We used the unnamed code with r2SCAN to calculate the gap between filled and empty levels and change in volume per atom of 16 cobalt-doped crystals, and the table summarizes what came out.

```
crystal    crystal structure                      defect  gap between filled and empty levels (eV)  change in volume (%)
LaAlO3                  R-3c  Co-doped, cell of 40 atoms                                     0.897                 1.203
LiAlO2              P4_12_12  Co-doped, cell of 32 atoms                                     0.903                 1.105
SiC                     P3m1  Co-doped, cell of 40 atoms                                     0.000                 0.264
AlGaO3                   R-3  Co-doped, cell of 40 atoms                                     0.000                 0.156
ZnO                 wurtzite  Co-doped, cell of 48 atoms                                     0.089                 0.007
WSi2                  P6_222  Co-doped, cell of 27 atoms                                     0.000                -0.005
AlAgO2              P6_3/mmc  Co-doped, cell of 32 atoms                                     1.653                -0.185
AlCuO2              P6_3/mmc  Co-doped, cell of 32 atoms                                     1.316                -0.196
SrTiO3                I4/mcm  Co-doped, cell of 40 atoms                                     0.023                -0.354
Bi2SeO2               I4/mmm  Co-doped, cell of 25 atoms                                     0.713                -0.518
KFeSe2                  C2/c  Co-doped, cell of 32 atoms                                     0.455                -0.550
YPtSb           half-Heusler  Co-doped, cell of 48 atoms                                     0.000                -0.658
GeO2                  rutile  Co-doped, cell of 24 atoms                                     0.482                -0.865
Ba2LaRuO6                P-1  Co-doped, cell of 40 atoms                                     0.154                -1.436
CdGeP2                 I-42d  Co-doped, cell of 32 atoms                                     0.000                -1.528
InCuO2                  R-3m  Co-doped, cell of 28 atoms                                     0.226                -2.833
```

No consistent trend links the change in volume per atom to the gap between filled and empty levels in these data. The mean gap between filled and empty levels is 0.954 eV among the 5 crystals that contain aluminium and 0.195 eV among those that do not.